## Defect formation energy and maximum shift of a host atom for a set of point defects in crystals that contain silicon

For 13 point defects in crystals that contain silicon, defect formation energy and maximum shift of a host atom were calculated with SevenNet 0.13.0 at the SevenNet-0 level, and the results are collected below.

```
crystal    crystal structure                                                                                       defect  defect formation energy (eV)  max. shift of a host atom (Å)
HfSi                    Pnma                                                             O interstitial, cell of 33 atoms                        −2.401                          0.259
Ge2SiN4               P2_1/m                                            Si-on-Ge antisite (site 2 of 2), cell of 28 atoms                        −2.372                          0.093
TiTaSi2C4               P3m1                                                             O interstitial, cell of 33 atoms                        −1.110                          0.074
Ti4Si5Ge3                 C2                                            Ti-on-Ge antisite (site 3 of 3), cell of 36 atoms                        −0.544                          0.264
TiSiC2                  P3m1  Ti-on-Si antisite (site 2 of 2), −1.5% biaxial strain in the (0001) plane, cell of 32 atoms                         0.266                          0.118
Ni3PdSi4                  Pm                                                   Si vacancy (site 2 of 4), cell of 31 atoms                         1.161                          0.227
CaSi2                 P4_332                                                          Ca-on-Si antisite, cell of 24 atoms                         1.852                          0.771
Si3Ge7                   R3m                                                            Si interstitial, cell of 41 atoms                         2.105                          1.398
SiPbO3      cubic perovskite                                                          Si-on-Pb antisite, cell of 40 atoms                         2.206                          0.060
Mg2SiGeN4                 Pc                                            Ge-on-Mg antisite (site 2 of 2), cell of 32 atoms                         3.454                          0.178
Si2GeSnO8               Cmm2                                            Sn-on-Si antisite (site 2 of 2), cell of 24 atoms                         3.793                          0.224
MgSiN2                Pna2_1                                                    N vacancy (site 1 of 2), cell of 31 atoms                         5.780                          0.086
Y3SiF5                 P-62m                                                    F vacancy (3-fold site), cell of 26 atoms                         5.812                          0.221
```

The largest maximum shift of a host atom in the table belongs to the Si interstitial in Si3Ge7, at 1.398 Å, and the smallest to the Si-on-Pb antisite in SiPbO3, at 0.060 Å. In this table, defect formation energy and maximum shift of a host atom show no clear relation to each other.